Below, the band gap and effective electron mass are listed for 6 crystals of three elements. These values were obtained from calculations with r2SCAN+rVV10 in VASP. Structural relaxation had been carried out beforehand with r2SCAN+D3(BJ). No calculation was needed for the mean atomic mass, since it follows from the formula.

```
crystal  structure  mean atomic mass (u)  band gap (eV)  electron mass (mₑ)
In4Se3S         Pm                    91          0.884               0.127
B3PN2         Amm2                    15          1.011               0.267
Al3PN2        Amm2                    23          1.037               0.254
ScB6N7        Fmm2                    15          2.033               0.685
InB6N7        Fmm2                    20          3.353               0.496
SrCaBr4     P4/nmm                    75          3.583               0.371
```

The effective electron mass and the band gap broadly rise together: the crystals with a larger effective electron mass mostly have a larger band gap. Against this tendency, ScB6N7 has a larger effective electron mass than SrCaBr4 (0.685 mₑ against 0.371 mₑ) and still a smaller band gap (2.033 eV against 3.583 eV). The largest band gap in the table is found for SrCaBr4 (3.583 eV), and the smallest for In4Se3S (0.884 eV).